## Notes on formation energy, density and mean nearest-neighbour distance of crystals of space group Pmm2 that contain copper

Below are the formation energy, density and mean nearest-neighbour distance for 10 crystals of space group Pmm2 that contain copper. All values are my own calculations, done with PET-OMat-S in UPET 0.3.1.

```json
[
  {"crystal": "In12CuAg2Au", "formation energy (eV/atom)": -0.01, "density (g/cm³)": 7.545, "mean nearest-neighbour distance (Å)": 2.8228},
  {"crystal": "In3CuAg3Sn", "formation energy (eV/atom)": 0.01, "density (g/cm³)": 8.358, "mean nearest-neighbour distance (Å)": 2.8130},
  {"crystal": "Cu3Ag3Sn2", "formation energy (eV/atom)": 0.05, "density (g/cm³)": 9.138, "mean nearest-neighbour distance (Å)": 2.7807},
  {"crystal": "Cu2AgIr", "formation energy (eV/atom)": 0.24, "density (g/cm³)": 12.462, "mean nearest-neighbour distance (Å)": 2.6388},
  {"crystal": "Co3Cu3Sn2", "formation energy (eV/atom)": 0.08, "density (g/cm³)": 9.278, "mean nearest-neighbour distance (Å)": 2.5952},
  {"crystal": "AlCu3", "formation energy (eV/atom)": -0.16, "density (g/cm³)": 7.248, "mean nearest-neighbour distance (Å)": 2.5619},
  {"crystal": "Cu5AgPtIr", "formation energy (eV/atom)": 0.02, "density (g/cm³)": 12.587, "mean nearest-neighbour distance (Å)": 2.5534},
  {"crystal": "Al4NiCuRhRu", "formation energy (eV/atom)": -0.67, "density (g/cm³)": 6.872, "mean nearest-neighbour distance (Å)": 2.5493},
  {"crystal": "FeCoNiCu", "formation energy (eV/atom)": 0.06, "density (g/cm³)": 8.735, "mean nearest-neighbour distance (Å)": 2.4775},
  {"crystal": "Co2NiCu", "formation energy (eV/atom)": 0.10, "density (g/cm³)": 9.007, "mean nearest-neighbour distance (Å)": 2.4769}
]
```

- The formation energy ranges from -0.67 eV/atom for Al4NiCuRhRu to 0.24 eV/atom for Cu2AgIr.
- On the whole, the formation energy is higher where the density is higher.
- One pair that does not fit is Cu5AgPtIr (density 12.587 g/cm³, formation energy 0.02 eV/atom) and Co2NiCu (density 9.007 g/cm³, formation energy 0.10 eV/atom). The density of Cu5AgPtIr is higher, and still its formation energy is lower.

Calculations of this kind leave open whether all these crystals can be made. Some of them exist only on paper.